Below are 15 point defects in crystals that contain germanium. Their outward shift of the neighbours and maximum shift of a host atom come from PBE calculations run in GPAW 26.7.0.

| crystal | crystal structure | defect | mean outward shift of neighbours (Å) | max. shift of a host atom (Å) |
|---|---|---|---|---|
| Si3Ge4Sn | Cm | Si-on-Ge antisite (site 2 of 4), cell of 32 atoms | 0.0 | 0.048 |
| GeBi2Te2Se2 | – | Bi vacancy (next to 3 Se and 3 Te), sheet, cell of 27 atoms | 0.0 | 0.599 |
| Si2Ge | C2/m | Si vacancy (site 4 of 4), cell of 35 atoms | -0.2 | 0.284 |
| Ge7Sn | P3m1 | Sn vacancy, +3% biaxial strain in the (0001) plane, cell of 31 atoms | -0.2 | 0.293 |
| Si3Ge5 | P3m1 | Ge vacancy (site 3 of 5), cell of 31 atoms | -0.2 | 0.385 |
| Si3Ge3SnC | Cm | Si vacancy (site 3 of 3), cell of 31 atoms | 0.3 | 0.609 |
| Si2Ge3C3 | P3m1 | C vacancy (site 1 of 3), cell of 31 atoms | 0.2 | 0.168 |
| ZrHfGe2O8 | I-4 | Hf-on-Ge antisite (site 2 of 2), cell of 24 atoms | 0.2 | 0.182 |
| GeC | – | C vacancy, sheet, cell of 31 atoms | -0.1 | 0.086 |
| Na2Al2SiGe | P4mm | Al vacancy, cell of 23 atoms | 0.0 | 0.080 |
| Si7Ge | Amm2 | Si vacancy (site 1 of 5), cell of 31 atoms | -0.1 | 0.402 |
| Be2SiGeAs4 | I-4 | Ge-on-Be antisite (site 1 of 2), cell of 32 atoms | 0.2 | 0.229 |
| SiGe4 | R-3m | Si-on-Ge antisite (site 4 of 4), cell of 30 atoms | 0.0 | 0.047 |
| Si5Ge7 | Cm | Si vacancy (site 4 of 5), cell of 35 atoms | -0.3 | 0.378 |
| GeO2 | P3_121 | O vacancy, cell of 26 atoms | -0.3 | 0.359 |

Sorted by maximum shift of a host atom, the crystals show no clear pattern in their outward shifts of the neighbours.